### Table of band gaps for crystals of space group Imm2 that contain sulfur

The following table collects the calculated band gaps of 13 crystals of space group Imm2 that contain sulfur. The calculations were carried out in CP2K 2026.2 at the LDA level. The geometries on which these values rest were obtained by relaxation with r2SCAN. The column of mean atomic masses does not derive from the calculations. It follows from the composition given by the formula.

<table>
<tr><th>crystal</th><th>mean atomic mass (u)</th><th>band gap (eV)</th></tr>
<tr><td>Mg5SeS4</td><td>32.87</td><td>2.563</td></tr>
<tr><td>MgZn4S3O2</td><td>41.40</td><td>0.630</td></tr>
<tr><td>MgZn4S4O</td><td>43.01</td><td>1.345</td></tr>
<tr><td>MgZn4S5</td><td>44.61</td><td>2.015</td></tr>
<tr><td>Zn5SeS4</td><td>53.41</td><td>1.559</td></tr>
<tr><td>AlGaTeS2</td><td>57.69</td><td>1.829</td></tr>
<tr><td>GaAsTeS2</td><td>67.27</td><td>0.000</td></tr>
<tr><td>GaSbTeS2</td><td>76.64</td><td>0.000</td></tr>
<tr><td>Cd5SeS4</td><td>76.93</td><td>0.578</td></tr>
<tr><td>Zn5Te2Se2S</td><td>77.21</td><td>0.851</td></tr>
<tr><td>GaBiTeS2</td><td>94.08</td><td>0.796</td></tr>
<tr><td>Cd2HgTe2S</td><td>118.78</td><td>0.000</td></tr>
<tr><td>Hg5SeS4</td><td>121.02</td><td>0.000</td></tr>
</table>

A larger band gap goes, as a rule, with a lower mean atomic mass. The tendency does not hold for AlGaTeS2 and MgZn4S3O2. With a band gap of 1.829 eV, AlGaTeS2 exceeds MgZn4S3O2 (0.630 eV), but the mean atomic mass of AlGaTeS2, 57.69 u, is higher than that of MgZn4S3O2, 41.40 u.

The 4 crystals that contain magnesium have a mean band gap of 1.638 eV. For the remaining crystals the mean is 0.624 eV. The series Zn5SeS4 1.559 eV, Cd5SeS4 0.578 eV, Hg5SeS4 0.000 eV differs in one element only, taken from successive periods of the same group. The band gap decreases monotonically along it.